Using PBEsol as implemented in VASP, the band gap, density and volume per atom were calculated for 10 crystals of space group Pmma that contain oxygen. The results are shown below.

| crystal | band gap (eV) | density (g/cm³) | volume per atom (Å³) |
|---|---|---|---|
| NbWCO | 0.00 | 11.62 | 10.89 |
| WGeO5 | 0.20 | 6.57 | 12.15 |
| ZnCuO2 | 0.00 | 5.25 | 12.73 |
| LaZrNO2 | 1.31 | 6.47 | 14.17 |
| BaSrZr2O6 | 3.39 | 5.89 | 14.19 |
| InAg3O2 | 0.00 | 7.41 | 17.57 |
| TiTaO4 | 0.00 | 4.60 | 17.63 |
| TaVO4 | 0.00 | 4.61 | 17.78 |
| SnSiO4 | 2.32 | 2.62 | 22.24 |
| Sr6GeSnO2 | 0.00 | 4.82 | 25.82 |

Crystals with a higher density mostly have a smaller volume per atom. Not every pair follows this. Although InAg3O2 has a higher density than ZnCuO2 (7.41 g/cm³ against 5.25 g/cm³), its volume per atom is larger (17.57 Å³ against 12.73 Å³).

Why is InAg3O2 denser than ZnCuO2 when its atoms take up more room? Its atoms are heavier on average, 78.40 u against 40.23 u, and that accounts for the difference. The highest density in the table is that of NbWCO, at 11.62 g/cm³. At the other end stands SnSiO4, with 2.62 g/cm³.